I calculated the minimum direct gap, maximum zone-centre phonon frequency without LO shift and minimum optical phonon frequency of 7 crystals of space group I-4 with r2SCAN in GPAW, and the table below lists the results. Mean atomic masses follow from the formulas alone.

```
crystal     mean atomic mass (u)  minimum direct gap (eV)  max. phonon at Γ, no LO shift (cm⁻¹)  min. optical phonon at Γ (cm⁻¹)
LiGaHg2Te4                   124                      0.9                                332.75                               26
ZnCuAgSnS4                    60                      0.4                                333.60                               54
AlGa4As5                      68                      1.3                                353.05                               94
ZnCuAgGeS4                    55                      0.7                                369.76                               57
Al5AsP4                       33                      2.3                                434.55                              148
ZnAu2SiS4                     77                      1.1                                477.49                              −37
ZnAg2SiS4                     55                      2.2                                494.14                               38
```

Al5AsP4 has the highest minimum optical phonon frequency in the table (148 cm⁻¹), and ZnAu2SiS4 has the lowest minimum optical phonon frequency (−37 cm⁻¹). I see a tendency for the mean atomic mass to be lower where the minimum optical phonon frequency is higher. AlGa4As5 and ZnAg2SiS4 do not fit the trend: minimum optical phonon frequency 94 cm⁻¹ against 38 cm⁻¹, yet mean atomic mass 68 u against 55 u, so the mean atomic mass of AlGa4As5 is higher. Averaged over the 4 crystals that contain sulfur, the minimum optical phonon frequency is 28 cm⁻¹. For the rest it is 89 cm⁻¹. Negative values in this phonon table are imaginary frequencies. If a structure has one, I take it that the structure is not stable as it stands here. These calculations don't tell me whether all of these crystals can actually be made. Some exist only on paper.